Results for crystals that contain tin: net spin moment per atom and degree of spin polarisation near the Fermi level

The table below holds the net spin moment per atom and degree of spin polarisation near the Fermi level of 11 crystals that contain tin, obtained from LDA calculations performed in GPAW. All structures had been relaxed with PBE prior to these calculations. The mean atomic mass is not a calculated result but follows from the chemical formula.

| crystal | structure | net moment per atom (μB) | mean atomic mass (u) | degree of spin polarisation (%) |
|---|---|---|---|---|
| Mn6GaSn | P-6m2 | 1.014 | 64.8 | 49.23 |
| Mn6InSn | P-6m2 | 1.086 | 70.4 | 46.07 |
| CoNiSn2 | P4/mmm | 0.085 | 88.8 | 34.24 |
| Mn3Sn | P6_3/mmc | 1.217 | 70.9 | 31.67 |
| MnPtSn | half-Heusler | 1.210 | 122.9 | 22.66 |
| MnCu2SnS4 | I-42m | 0.601 | 53.6 | 20.78 |
| Mn5NiGeSn | Amm2 | 1.040 | 65.6 | 20.45 |
| ScMn5Sn2C2 | I4/mmm | 0.970 | 58.1 | 11.35 |
| Mn2FeSn | Heusler | 1.960 | 71.1 | 6.16 |
| Co3SnC | Pm-3m | 0.225 | 61.5 | 5.93 |
| ZnCoNiSn | P4mm | 0.141 | 75.4 | 0.42 |

Across these crystals, the net spin moment per atom does not follow the degree of spin polarisation near the Fermi level in any evident way. Crystals that contain manganese, 8 in number, average 1.137 μB in net spin moment per atom, while the rest average 0.150 μB. The net spin moment per atom spans from 0.085 μB for CoNiSn2 to 1.960 μB for Mn2FeSn.